### Silicon interstitials: maximum shift of a host atom and defect formation energy

Calculated values of maximum shift of a host atom and defect formation energy are given below for 10 silicon interstitials. All calculations used PET-OMAD-S and were run in UPET.

| crystal | crystal structure | defect | max. shift of a host atom (Å) | defect formation energy (eV) |
|---|---|---|---|---|
| Si4Ge5Sn | I-4m2 | Si interstitial, cell of 31 atoms | 0.2 | 3.0 |
| HfSiS | P4/nmm | Si interstitial, cell of 25 atoms | 0.3 | 4.7 |
| HfTi3Si4 | Pm | Si interstitial, cell of 33 atoms | 0.3 | 3.4 |
| PtSi | Pnma | Si interstitial, cell of 33 atoms | 0.4 | 4.2 |
| SiS2 | I-42d | Si interstitial, cell of 31 atoms | 1.0 | 2.9 |
| SiGe5 | P3m1 | Si interstitial, cell of 25 atoms | 1.5 | 3.1 |
| Si7Ge4Sn | Cm | Si interstitial, cell of 25 atoms | 1.5 | 3.1 |
| Si4GeC3 | P-43m | Si interstitial, cell of 33 atoms | 1.5 | 2.7 |
| Pd2Pt2Si3Ge | Pm | Si interstitial, cell of 33 atoms | 1.8 | 2.6 |
| Al8Si3C3 | Cm | Si interstitial, cell of 29 atoms | 2.2 | 0.7 |

Crystals whose maximum shift of a host atom is larger mostly show a lower defect formation energy. This does not hold for every pair. The Si interstitial in PtSi has the larger maximum shift of a host atom (0.4 Å against 0.2 Å for the Si interstitial in Si4Ge5Sn), yet its defect formation energy is higher: 4.2 eV against 3.0 eV. The defect formation energy ranges from 0.7 eV for the Si interstitial in Al8Si3C3 to 4.7 eV for the Si interstitial in HfSiS. Energies are for neutral defects, referenced to the pure elements as the source and sink of atoms.